This table lists the electron affinity, ionisation energy and band gap of 15 films with (010) faces, as calculated with PBEsol in VASP 6.6.1.

```
crystal,crystal structure,film,electron affinity (eV),ionisation energy (eV),band gap (eV)
In2CuAuO4(010),C2/m,8.3 Å,4.5,4.63,0.18
AlGa2As3(010),Cm,6.0 Å,4.9,5.09,0.19
In6Sb2AsP3(010),Cm,19.5 Å,4.4,4.69,0.33
Pb2TeSe(010),–,"8 Å, Se at the surface",4.4,4.84,0.49
AlIn4As2P3(010),Cm,6.2 Å,4.7,5.23,0.51
Si4GeC3(010),Cm,6.4 Å,4.3,4.92,0.62
Al2GaAs3(010),Imm2,12.1 Å,4.3,5.18,0.92
AlGaIn3P5(010),Cm,8.1 Å,4.1,5.37,1.23
SiGe(010),Imm2,"3.9 Å, H-capped",3.0,4.93,1.92
Zn5TeSe3S(010),Imm2,4.0 Å,3.4,5.30,1.94
AlGaS3(010),Cc,9.6 Å,4.3,6.38,2.07
CdBiS2Br(010),C2/m,4.0 Å,4.0,6.32,2.32
Al2O3(010),Pbcn,7.2 Å,4.0,6.38,2.39
LaCN2Cl(010),P2_1/m,8.0 Å,2.3,5.60,3.26
CsCNO(010),Pnma,9.6 Å,1.1,5.55,4.40
```

Of the crystals in the table, 3 contain sulfur. Their mean ionisation energy is 6.00 eV, while the remaining ones average 5.20 eV. In most cases, the crystals whose ionisation energy is higher also have a larger band gap. AlGaS3(010) and CsCNO(010) go against this tendency. The ionisation energy of AlGaS3(010) is higher (6.38 eV against 5.55 eV), but its band gap is smaller (2.07 eV against 4.40 eV).